### Calculated density of states near the Fermi level, electron mean free path at 300 K, phonon-limited resistivity at 300 K and basal-plane Drude plasma energy of crystals of three elements

Here you'll find 14 crystals of three elements. For each, the density of states near the Fermi level, electron mean free path at 300 K, phonon-limited resistivity at 300 K and basal-plane Drude plasma energy were calculated with r2SCAN in the unnamed plane-wave code.

| crystal | DOS within 0.2 eV of the Fermi level (states/eV per atom) | electron mean free path at 300 K (nm) | resistivity from phonons at 300 K (μΩ cm) | basal-plane Drude plasma energy (eV) |
|---|---|---|---|---|
| TaSiSb (P4/nmm) | 0.20 | 14.7 | 28.9 | 2.5 |
| Ni3CuSn2 (P6/mmm) | 0.48 | 22.1 | 7.4 | 3.2 |
| ZrHfC2 (P4/mmm) | 0.12 | 23.2 | 16.3 | 3.3 |
| Mo2SiC (P-6m2) | 0.35 | 7.0 | 23.0 | 3.5 |
| NiPtGe (P4/nmm) | 0.15 | 26.0 | 11.4 | 3.7 |
| Ti2GaC (R-3m) | 0.31 | 10.7 | 15.5 | 4.6 |
| AlCo2Si2 (P-3m1) | 0.28 | 18.4 | 8.3 | 4.8 |
| Mo2AsP (P-6m2) | 0.41 | 8.9 | 13.5 | 4.9 |
| Ti2NiW (P4/mmm) | 0.85 | 4.0 | 24.8 | 5.3 |
| BaCuSn3 (I4mm) | 0.24 | 13.9 | 17.0 | 5.5 |
| CoPtO2 (R-3m) | 0.11 | 64.6 | 3.5 | 5.9 |
| Ta2GaC (R3m) | 0.33 | 8.6 | 16.1 | 6.0 |
| In3NiCu (P3m1) | 0.20 | 24.0 | 6.9 | 6.1 |
| Al4CuIr (I422) | 0.32 | 6.7 | 19.1 | 6.1 |

The phonon-limited resistivity at 300 K ranges from 3.5 μΩ cm for CoPtO2 up to 28.9 μΩ cm for TaSiSb. Crystals with a higher phonon-limited resistivity at 300 K tend to have a shorter electron mean free path at 300 K.

Compare TaSiSb with Ta2GaC. Although the phonon-limited resistivity at 300 K of TaSiSb is higher (28.9 μΩ cm against 16.1 μΩ cm), its electron mean free path at 300 K is longer, at 14.7 nm against 8.6 nm. ZrHfC2 and Mo2AsP also go against the trend. ZrHfC2 has the higher phonon-limited resistivity at 300 K (16.3 μΩ cm against 13.5 μΩ cm), yet its electron mean free path at 300 K is longer (23.2 nm against 8.9 nm).